Calculated surface energy and density of states near the Fermi level are tabulated for 17 films that contain zirconium. Calculations were done with LDA in CP2K 2026.2.

| crystal | crystal structure | film | surface energy (J/m²) | DOS within 0.2 eV of the Fermi level (states/eV per atom) |
|---|---|---|---|---|
| ZrN(001) | rock salt | 13.7 Å | 1.81 | 0.291 |
| ZrNiSi2(100) | Pmn2_1 | 7.7 Å | 1.72 | 0.328 |
| ZrGe(100) | NiAs type | 7.5 Å | 1.70 | 0.443 |
| ZrB12(001) | Fm-3m | 3.7 Å | 4.11 | 0.446 |
| ZrTiSi3Ge(100) | C2 | 8.7 Å | 1.81 | 0.481 |
| ZrTiSi2Ge2(110) | F222 | 6.5 Å | 2.00 | 0.505 |
| ZrGeSb(101) | P4/nmm | 3.5 Å | 1.38 | 0.510 |
| ZrTiMo2C4(010) | C2/m | 7.7 Å | 3.45 | 0.535 |
| ZrTiSi2(100) | Pmn2_1 | 5.6 Å | 2.20 | 0.538 |
| ZrAlC2(110) | P4/mmm | 11.4 Å | 1.38 | 0.601 |
| ZrCuSiAs(100) | P4/nmm | 3.6 Å | 1.78 | 0.693 |
| ZrH(101) | P4_2/mmc | 8.1 Å | 1.83 | 0.824 |
| ZrAl3(100) | I4/mmm | 4.0 Å | 1.95 | 0.982 |
| Zr3Si2(100) | P4/mbm | 10.7 Å | 2.61 | 0.988 |
| ZrTiN(100) | Pmn2_1 | 4.8 Å | 2.67 | 1.003 |
| ZrCo2Si2(100) | I4/mmm | 5.6 Å | 3.03 | 1.056 |
| ZrTe(010) | Pnma | 3.7 Å | 0.97 | 1.101 |

In this table, the density of states near the Fermi level does not follow the surface energy in any clear way.